The table below covers 19 crystals that contain tellurium. Its columns give the formation energy, mean nearest-neighbour distance and density. None of these values was measured. They come from PBE+D3(BJ) calculations in VASP. The mean atomic mass is listed for comparison. It is worked out from the formula alone.

```
crystal              mean atomic mass (u)  formation energy (eV/atom)  mean nearest-neighbour distance (Å)  density (g/cm³)
LaTe3 (Cmcm)                          130                       -1.11                               3.1617             6.96
Ti2Te2SeS (P3m1)                       77                       -0.98                               2.5841             5.71
ZrTe2 (Cmce)                          115                       -0.86                               2.8889             6.51
Hf3Sn2Te4Se6 (P3m1)                   117                       -0.78                               2.7645             7.20
NbW3Te2Se6 (Pm)                       114                       -0.50                               2.5730             8.94
Zn2TeSe (P3m1)                         84                       -0.49                               2.5016             5.50
Sn4TeSeS6 (Pm)                         73                       -0.43                               2.6246             4.99
HfPt3Te8 (C2/m)                       149                       -0.39                               2.7260             9.57
TiSnTe4 (P3m1)                        113                       -0.35                               2.8571             6.58
Bi2Sb2TeSe5 (Pm)                      118                       -0.31                               2.8752             6.99
GaTe (P6_3mc)                          99                       -0.30                               2.5605             5.48
NbSn2Te3Se3 (P3m1)                    106                       -0.30                               2.7702             6.73
NbWMo2Te8 (Pm)                        124                       -0.26                               2.7445             8.44
Bi3SbTe4Se2 (Pm)                      142                       -0.25                               2.9931             7.52
BiSb3Te4SeS (Cm)                      120                       -0.23                               2.9585             6.69
InSbTe3 (P-1)                         124                       -0.19                               2.9807             6.69
ReMoTe4 (P-6m2)                       132                       -0.03                               2.7059             9.06
Re2Te2SeS (P3m1)                      123                       -0.01                               2.5425             9.99
SnTe5 (Cmcm)                          126                        0.05                               3.0477             6.58
```

Crystals with a higher mean atomic mass tend to have a higher density as well. Compare SnTe5 with NbW3Te2Se6. The mean atomic mass is 126 u for SnTe5 and 114 u for NbW3Te2Se6. By the tendency, you would expect the opposite of what we find: the density of SnTe5 is lower, 6.58 g/cm³ against 8.94 g/cm³. Heavier atoms do not always mean a denser crystal. In SnTe5, the volume per atom is 31.840 Å³, compared with 21.261 Å³ in NbW3Te2Se6. That larger volume is why SnTe5 ends up less dense than NbW3Te2Se6, despite its heavier atoms. Compare Bi3SbTe4Se2 with Re2Te2SeS as well. For Bi3SbTe4Se2, the mean atomic mass is higher: 142 u against 123 u. The density of Bi3SbTe4Se2 is lower all the same, with 7.52 g/cm³ against 9.99 g/cm³. Look at the volume per atom: 31.278 Å³ for Bi3SbTe4Se2 and 20.464 Å³ for Re2Te2SeS. The atoms of Bi3SbTe4Se2 are heavier, but they are spread over more room. Since density is mean atomic mass divided by volume per atom, Bi3SbTe4Se2 comes out less dense.